Minimum direct gaps across a set of crystals of space group P3m1

We calculated the minimum direct gaps of 17 crystals of space group P3m1 with HSE06, using VASP. The results are shown in the table below. The crystal structures used here were relaxed beforehand with a different method, PBEsol. The column with the mean atomic mass is different from the others, because it depends only on the formula and not on any calculation.

| crystal | minimum direct gap (eV) | mean atomic mass (u) |
|---|---|---|
| MgSiN2 | 2.9 | 20.10 |
| Si3SnC4 | 3.6 | 31.38 |
| ScAl2Ga3N6 | 3.9 | 32.68 |
| YSc2Ga3N6 | 2.4 | 39.34 |
| LaScO3 | 5.4 | 46.37 |
| MgSiSbN | 0.8 | 47.04 |
| Mg6TeSe4S | 2.3 | 51.78 |
| GaIn3N4 | 1.0 | 58.78 |
| BaAlGeH | 1.7 | 59.49 |
| AlB2Sb2As | 2.0 | 61.17 |
| Al4Ga2SbAs5 | 0.7 | 61.98 |
| Si3Ge13 | 0.8 | 64.28 |
| Zn2HgS3 | 1.8 | 71.25 |
| Cd5PbS6 | 2.3 | 80.13 |
| Cd4TeSe2S | 0.8 | 95.91 |
| Zn2Hg2Te2SeS | 0.6 | 112.27 |
| CdHgTeSe | 0.2 | 129.89 |

The minimum direct gap spans a range from 0.2 eV for CdHgTeSe up to 5.4 eV for LaScO3. These are the smallest and largest values in the table. In this table, a larger minimum direct gap mostly comes with a lower mean atomic mass. We should read this as a tendency, since not every pair of crystals follows it. One exception is given by Cd5PbS6 and MgSiSbN, with values of minimum direct gap of 2.3 eV and 0.8 eV and values of mean atomic mass of 80.13 u and 47.04 u. Here the crystal with the larger minimum direct gap, Cd5PbS6, has the higher mean atomic mass. The 3 crystals that contain scandium have a mean minimum direct gap of 3.9 eV, while the rest have a mean of 1.5 eV.